Below are the calculated minimum direct gaps of 8 crystals of space group P3m1. The calculations used PBEsol as implemented in GPAW. Before these calculations, all structures were relaxed with r2SCAN. The mean atomic mass in the table comes from the formula of each crystal rather than from the calculations.

```
crystal    minimum direct gap (eV)  mean atomic mass (u)
AlGa2Sb2P                     0.15                    73
AlInAs2                       0.49                    73
Ga2AsP                        0.97                    61
Ga3AsP2                       1.20                    58
ScInN2                        1.38                    47
Al2AsP                        2.16                    40
YScO3                         3.92                    36
Al2InBN4                      1.16                    29
```

There is a general tendency for a larger minimum direct gap to go with a lower mean atomic mass. The tendency does not hold for ScInN2 and Al2InBN4. Although the minimum direct gap of ScInN2 is larger (1.38 eV compared with 1.16 eV), its mean atomic mass of 47 u is higher than the 29 u of Al2InBN4. Among these crystals, YScO3 has the largest minimum direct gap, 3.92 eV, and AlGa2Sb2P has the smallest, 0.15 eV. Of the crystals in the table, 3 contain gallium. Their mean minimum direct gap is 0.77 eV, against 1.82 eV for the others.